# Crystals of space group I4/mmm, calculated density, entropy at 298 K, product of resistivity and mean free path and elastic constant C12

We ran PBEsol calculations in VASP for 10 crystals of space group I4/mmm and report their density, entropy at 298 K, product of resistivity and mean free path and elastic constant C12 in the following table.

| crystal | density (g/cm³) | entropy at 298 K (J/(K·mol of atoms)) | resistivity × mean free path (×10⁻¹⁶ Ω m²) | C12 (GPa) |
|---|---|---|---|---|
| TiH2 | 4.0 | 9 | 15.030 | 111.0 |
| CaNi2Si2 | 4.8 | 26 | 9.432 | 52.4 |
| Al3Ag | 4.8 | 35 | 6.740 | 64.8 |
| KCu2Se2 | 5.2 | 41 | 24.123 | 18.0 |
| Al3Mo2 | 6.0 | 26 | 12.164 | 149.4 |
| YNi2P2 | 6.5 | 26 | 15.158 | 71.7 |
| ZrNi2Si2 | 6.5 | 24 | 9.533 | 112.4 |
| ZrCo2Si2 | 6.7 | 23 | 12.337 | 132.5 |
| LaRu2Si2 | 7.6 | 28 | 15.284 | 130.1 |
| NbW2 | 15.7 | 31 | 9.202 | 179.6 |

The elastic constant C12 and the density broadly follow each other in this table: where one is higher, the other is mostly higher. An example that does not fit is TiH2, whose elastic constant C12 (111.0 GPa) is higher than that of KCu2Se2 (18.0 GPa), although its density (4.0 g/cm³) is lower than that of KCu2Se2 (5.2 g/cm³). At the top of the range in elastic constant C12 sits NbW2 with 179.6 GPa, and at the bottom KCu2Se2 with 18.0 GPa.